For 18 crystals that contain silicon I computed the mean nearest-neighbour distance, elastic constant C13 and shear modulus with PBE in VASP 6.6.1, and the results are collected in the table below.

```
crystal           mean nearest-neighbour distance (Å)  C13 (GPa)  shear modulus (GPa)
Mg2SiGeO6 (R3)                                  1.867       72.0               104.90
Si2Sn (P-3m1)                                   2.432       28.7                41.03
Si3Sn (P3m1)                                    2.436       27.7                44.03
SiO2 (P4_2/mnm)                                 1.775      176.3               201.61
SiC (R-3m)                                      1.762       42.8               161.39
MoSi3C4 (P3m1)                                  1.912       80.4               141.54
Si9Pb (I-4)                                     2.397       50.7                53.96
SiC (P-6m2)                                     1.769       29.0               158.68
Si9Ge (I-4)                                     2.372       54.7                61.39
Si9Sn (I-4)                                     2.391       52.6                56.45
SiGeSn2 (P3m1)                                  2.614       28.6                21.56
Si2PbC3 (P3m1)                                  1.938       56.9               109.92
Li2CdSiSe4 (I-4)                                2.422       28.4                14.58
TiSi3C4 (P3m1)                                  1.915       76.1                97.05
Si7GeC8 (P3m1)                                  1.901       49.5               180.55
Si7Ge (I-42m)                                   2.373       54.1                61.10
Pd2Si (I4/mmm)                                  2.483      139.2                40.64
Co3PdSi4 (R3)                                   2.349      141.0                83.04
```

The mean nearest-neighbour distance and the shear modulus broadly run against each other here: where the first is larger, the second is usually lower. One pair that goes against the trend is Si3Sn and Li2CdSiSe4. The mean nearest-neighbour distance is 2.436 Å for Si3Sn and 2.422 Å for Li2CdSiSe4, while the shear modulus is 44.03 GPa and 14.58 GPa, so the shear modulus of Si3Sn is higher despite its larger mean nearest-neighbour distance.

A further case that does not fit is SiO2 compared with SiC (R-3m): even with the larger mean nearest-neighbour distance of the two, 1.775 Å against 1.762 Å, SiO2 shows a higher shear modulus of 201.61 GPa, while SiC (R-3m) sits at 161.39 GPa. TiSi3C4 and Si7GeC8 are close in mean nearest-neighbour distance (1.915 Å compared with 1.901 Å) while their shear modulus values, 97.05 GPa and 180.55 GPa, are well apart.